## Ionisation energy and band gap of films with (110) faces that contain selenium

HSE06@PBE calculations in GPAW supplied the ionisation energy and band gap of the 12 films with (110) faces that contain selenium in the following table. Before these calculations, all structures were relaxed with PBEsol.

```
crystal        crystal structure                     film  ionisation energy (eV)  band gap (eV)
MgSe(110)            zinc blende                    4.2 Å                    7.10            4.0
PbSe(110)              rock salt                   17.5 Å                    4.96            1.1
GeSe2(110)                 I-42d                    6.1 Å                    6.05            2.0
Zn3Se2O(110)                   –   12 Å, O at the surface                    5.84            1.4
Cd2SeS(110)                    –    9 Å, S at the surface                    6.43            2.2
AlAgSe2(110)               I-42d                    6.3 Å                    6.50            2.1
ZnSe2(110)                  Pa-3                    4.4 Å                    5.84            1.9
Sn7Se5S2(110)               C2/m                    8.1 Å                    5.04            1.2
Pb2SeS(110)               P4/mmm                    6.0 Å                    4.63            1.8
ZnCdTeSe(110)                  –   9 Å, Se at the surface                    5.91            2.0
Zn3TeSe2(110)                  –  12 Å, Te at the surface                    5.58            2.3
SnPbSe2(110)                   –   9 Å, Sn at the surface                    5.19            1.3
```

- On the whole, the band gap is larger where the ionisation energy is higher.
- An exception is GeSe2(110): its ionisation energy is higher than that of Zn3TeSe2(110) (6.05 eV against 5.58 eV), yet its band gap is smaller (2.0 eV against 2.3 eV).
- MgSe(110) shows the highest ionisation energy in the table (7.10 eV), Pb2SeS(110) the lowest (4.63 eV).